Comparing crystals of space group P3m1 that contain phosphorus by lattice parameter a, Young's modulus and Debye temperature

For each of 8 crystals of space group P3m1 that contain phosphorus, the table gives the lattice parameter a, Young's modulus and Debye temperature, computed with r2SCAN using the unnamed code.

| crystal | a (Å) | Young's modulus (GPa) | elastic Debye temperature (K) |
|---|---|---|---|
| In2AsP | 4.2470 | 81.0 | 274 |
| In3AsP2 | 4.2233 | 83.3 | 283 |
| GaIn2P3 | 4.0691 | 99.5 | 338 |
| Al6Sb3As2P | 4.1670 | 95.5 | 354 |
| Ga2AsP | 3.9303 | 129.1 | 395 |
| Al2GaAs2P | 3.9651 | 120.1 | 418 |
| Al2AsP | 3.9439 | 118.2 | 464 |
| GaAlP2 | 3.8550 | 133.1 | 491 |

No crystal in the table has a Debye temperature above that of GaAlP2, which comes to 491 K, and none falls below that of In2AsP, at 274 K. As a loose trend, the Debye temperature is lower in those crystals whose lattice parameter a is larger. The trend is not without exceptions. The lattice parameter a of Al6Sb3As2P is larger than that of GaIn2P3, 4.1670 Å compared with 4.0691 Å, but the Debye temperature of Al6Sb3As2P is higher: 354 K against 338 K. Moving one element down its group, the Debye temperature falls at every step: Al2AsP 464 K, Ga2AsP 395 K, In2AsP 274 K. The 3 crystals that contain indium have a mean Debye temperature of 298 K, against 424 K for the rest.